Using GPAW at the LDA level, we obtained the minimum direct gap and effective hole mass of 8 crystals that contain yttrium, as listed below. All calculations were performed on structures relaxed beforehand with PBEsol. The mean atomic mass is not a calculated quantity but follows directly from the chemical formula. Not all of these crystals are necessarily accessible, since calculations of this kind do not address whether they can be made, and some exist only on paper.

```
crystal      structure  minimum direct gap (eV)  mean atomic mass (u)  hole mass (mₑ)
YTaO4             Cmmm                      2.6                  55.6             2.3
YGa2InO6         P-3m1                      2.2                  43.9             1.9
YAl2InO6         P-3m1                      3.0                  35.4             1.6
KYTi2O6         P4/mmm                      2.0                  32.0             1.4
YNbO4            P-4m2                      1.9                  41.0             1.3
YAl3Ga2N6         P3m1                      2.4                  32.8             0.9
YAl2Ga4InN8         Pm                      1.5                  40.5             0.9
YAgTeS             R3m                      1.5                  89.1             0.2
```

Crystals with a larger effective hole mass tend to have a larger minimum direct gap as well. For KYTi2O6 and YAl3Ga2N6, the trend does not hold: the effective hole mass is 1.4 mₑ for KYTi2O6 and 0.9 mₑ for YAl3Ga2N6, whereas the minimum direct gap is 2.0 eV and 2.4 eV, respectively, so the minimum direct gap of KYTi2O6 is smaller. For the 5 entries that contain oxygen, the mean minimum direct gap is 2.3 eV, against 1.8 eV for the others.